### Table of volume per atom and density for crystals that contain arsenic

For 11 crystals that contain arsenic, the table gives the volume per atom and density as calculated with PET-MAD-S 1.6 in UPET. Unlike the other columns, the mean atomic mass is not calculated but taken from the formula.

```
crystal             volume per atom (Å³)  density (g/cm³)  mean atomic mass (u)
MgVAsO6 (Cm)                       12.35             3.68                  27.4
Al3GaAs3P (R3m)                    22.28             3.79                  50.8
Ga2BAs3 (Imm2)                     19.33             5.37                  62.5
RbZn2AsS (I-4m2)                   26.70             4.02                  64.6
AlSb2AsP2 (P3m1)                   30.28             3.72                  67.9
Cu4BiAs3S4 (Pm)                    20.44             5.53                  68.0
AlIn3As2N2 (Cmm2)                  19.78             5.76                  68.7
Al2In3As4P (Cm)                    25.49             4.75                  72.9
AlGaIn2Sb2As2 (Pm)                 28.77             5.19                  90.0
In4SbAs3 (Pmm2)                    29.93             5.59                 100.7
CdPbAs2 (I-42d)                    29.88             6.52                 117.4
```

In most cases, a crystal with a higher density also has a higher mean atomic mass. Against this tendency, Ga2BAs3 has a higher density than AlSb2AsP2 (5.37 g/cm³ against 3.72 g/cm³) and still a lower mean atomic mass (62.5 u against 67.9 u). Density is mean atomic mass over volume per atom. So even though AlSb2AsP2 has heavier atoms than Ga2BAs3, their larger volume, 30.28 Å³ per atom against 19.33 Å³, makes it the less dense of the two.